Extinction coefficient at 193 nm, refractive index at 589 nm and refractive index at 193 nm across a set of crystals of three elements

Here we look at 8 crystals of three elements. For each one, the extinction coefficient at 193 nm, refractive index at 589 nm and refractive index at 193 nm were computed with SCAN, using VASP, and the results are collected in the table. Before these calculations, the crystal structures had been relaxed with a different method, r2SCAN.

| crystal | extinction coefficient at 193 nm | refractive index at 589 nm | refractive index at 193 nm |
|---|---|---|---|
| Mn4Al5Co (P4/mmm) | 2.391 | 2.7 | 2.07 |
| GaInS2 (I4/mcm) | 1.737 | 2.6 | 1.86 |
| CrW3O12 (I4mm) | 1.656 | 2.7 | 1.15 |
| CdSnSe (Cmme) | 1.633 | 4.3 | 0.64 |
| HgSnSe (Cmme) | 1.623 | 4.5 | 0.94 |
| ReW3O12 (I4mm) | 0.965 | 2.4 | 1.25 |
| W3MoO12 (I4mm) | 0.913 | 2.9 | 1.43 |
| SrSiO3 (cubic perovskite) | 0.105 | 1.9 | 2.15 |

There is a tendency here, though not a strict law. A higher refractive index at 193 nm generally goes with a lower refractive index at 589 nm. The trend breaks for Mn4Al5Co and ReW3O12: Mn4Al5Co has a higher refractive index at 193 nm (2.07, against 1.25 for ReW3O12), but the refractive index at 589 nm of Mn4Al5Co is higher, at 2.7 against 2.4. Scanning the refractive index at 193 nm column, you will find the largest value for SrSiO3, at 2.15, and the smallest for CdSnSe, at 0.64.